### Single layers: electron affinity, ionisation energy and band gap

Below are 8 single layers with their electron affinity, ionisation energy and band gap. I computed every value in SIESTA at the PBEsol+D3(BJ) level. All structures come from an earlier relaxation with PBE+D3(BJ), and I used them as they were.

```
crystal   electron affinity (eV)  ionisation energy (eV)  band gap (eV)
Sb2Te2Se                     4.3                   4.960           0.70
MgCdCl4                      3.7                   7.996           4.31
GaSe                         3.7                   5.862           2.12
BiSb5Te9                     4.2                   5.035           0.79
BiSbTe3                      4.2                   5.072           0.85
InSe                         4.2                   5.963           1.71
Tl2O                         3.8                   4.684           0.85
CuI                          2.2                   4.682           2.53
```

Of all the crystals here, MgCdCl4 has the largest band gap (4.31 eV) and Sb2Te2Se the smallest band gap (0.70 eV). I see a tendency for crystals with a larger electron affinity to have a smaller band gap, with some exceptions. InSe has a larger electron affinity than Tl2O (4.2 eV against 3.8 eV), yet its band gap is larger (1.71 eV against 0.85 eV). Averaged over the 3 crystals that contain tellurium, the band gap is 0.78 eV. For the rest it is 2.30 eV.